The table below lists the gap between filled and empty levels and distance to the site's neighbours of 8 aluminium-doped crystals that contain nitrogen, calculated with LDA in VASP.

```
crystal     crystal structure                                                                 defect  gap between filled and empty levels (eV)  mean distance to neighbours (Å)
BN                          –                                      Al-doped, sheet, cell of 32 atoms                                      3.88                             1.72
ZnSiN2                   P3m1                                             Al-doped, cell of 36 atoms                                      0.00                             1.86
Ge3Sn3N8                   Pm                                             Al-doped, cell of 28 atoms                                      0.00                             1.85
GaN                    Cmc2_1  Al-doped, +1.2% biaxial strain in the (11-20) plane, cell of 32 atoms                                      2.00                             1.90
Zn4Si3GeN8                P-4                                             Al-doped, cell of 32 atoms                                      0.00                             1.91
Si3Ge3N8                   Pm                                             Al-doped, cell of 28 atoms                                      0.00                             1.82
GaIn3N4                    Pm                                             Al-doped, cell of 32 atoms                                      0.23                             1.93
Sc3In2N5                 Immm                                             Al-doped, cell of 30 atoms                                      1.05                             2.14
```

In this set, knowing the gap between filled and empty levels of a crystal says little about its distance to the site's neighbours. Mean gap between filled and empty levels: 0.00 eV for the 3 crystals that contain germanium, 1.43 eV for all others.